## Computed formation energy and elastic constant C13 of crystals of four elements

Here are the calculated formation energy and elastic constant C13 for 10 crystals of four elements, obtained with rev-vdW-DF2 in VASP. The mean atomic mass column comes from the formula, not from the calculations. The calculations do not establish that all of these crystals can be made. A few of them exist only on paper.

| crystal | structure | formation energy (eV/atom) | mean atomic mass (u) | C13 (GPa) |
|---|---|---|---|---|
| WMoSe2S2 | P3m1 | -0.798 | 83.6 | 11.45 |
| W3MoTe3Se5 | P3m1 | -0.378 | 118.8 | 11.53 |
| WMo3Te6Se2 | P-6m2 | -0.292 | 116.3 | 11.72 |
| AlSiPS | P3m1 | -0.578 | 29.5 | 12.42 |
| AlGePS | P3m1 | -0.521 | 40.7 | 13.73 |
| AlBCO | P3m1 | -1.225 | 16.5 | 14.64 |
| AlSnPS | P3m1 | -0.444 | 52.2 | 15.45 |
| NbPtSe2S2 | P3m1 | -0.687 | 85.0 | 20.83 |
| Ag2PbBiI | P3m1 | -0.040 | 151.8 | 26.03 |
| AlBAsN | R3m | -0.636 | 31.7 | 46.62 |

AlBAsN has the highest elastic constant C13 in the table (46.62 GPa). The lowest elastic constant C13 belongs to WMoSe2S2 (11.45 GPa). The elastic constant C13 does not follow the mean atomic mass in any clear way in this set.